## Table of refractive index, transverse speed of sound and Young's modulus, crystals of space group F-43m

Calculations with PBE in VASP were carried out for 8 crystals of space group F-43m. The table gives the resulting refractive index, transverse speed of sound and Young's modulus. The calculations say nothing about whether all of these crystals can be made. Some of them have not been made and exist only as proposals.

| crystal | long-wavelength refractive index | transverse speed of sound (km/s) | Young's modulus (GPa) |
|---|---|---|---|
| SiGeO4 | 1.48 | 4.1 | 110.23 |
| BaSrHfTiO6 | 2.31 | 3.9 | 248.45 |
| MgIn4CdO8 | 2.12 | 2.8 | 133.00 |
| KAgSiF6 | 1.42 | 1.7 | 27.19 |
| KAgGeF6 | 1.49 | 1.6 | 26.51 |
| KAgSnF6 | 1.52 | 1.5 | 22.49 |
| CsRbGeF6 | 1.41 | 1.3 | 16.19 |
| CsKSnCl6 | 1.66 | 1.2 | 10.79 |

Of the crystals in the table, BaSrHfTiO6 has the highest Young's modulus (248.45 GPa) and CsKSnCl6 the lowest (10.79 GPa). On the whole, the Young's modulus is higher where the transverse speed of sound is higher, though the tendency is not strict. The tendency does not hold for SiGeO4 and BaSrHfTiO6. Although the transverse speed of sound of SiGeO4 is higher (4.1 km/s, compared with 3.9 km/s), its Young's modulus of 110.23 GPa is lower than the 248.45 GPa of BaSrHfTiO6.